We list below the elastic constant C12, Young's modulus and Poisson's ratio of 11 crystals of space group P6_3mc. None of these numbers is measured: all come from rev-vdW-DF2 calculations run in VASP.

```
crystal,C12 (GPa),Young's modulus (GPa),Poisson's ratio
PtS2,63,74,0.2564
MoTeS,40,92,0.2060
NbTeSe,39,52,0.2851
WTeS,35,98,0.1919
GeSe,32,50,0.2290
SnSe,30,39,0.2640
ZrS2,27,54,0.2530
ReTeS,27,69,0.2680
TiS2,25,57,0.2564
PbSe,23,30,0.2818
In2TeSe,17,31,0.2752
```

In most of the table, the Poisson's ratio falls as the Young's modulus rises, so that a higher Young's modulus tends to come with a lower Poisson's ratio. ReTeS and GeSe go against the tendency. Although the Young's modulus of ReTeS is higher (69 GPa versus 50 GPa), its Poisson's ratio is higher than that of GeSe (0.2680 versus 0.2290). The Young's modulus ranges from 30 GPa for PbSe up to 98 GPa for WTeS. Averaged over the 6 crystals that contain sulfur, the Young's modulus is 74 GPa, compared with 40 GPa for the remaining crystals.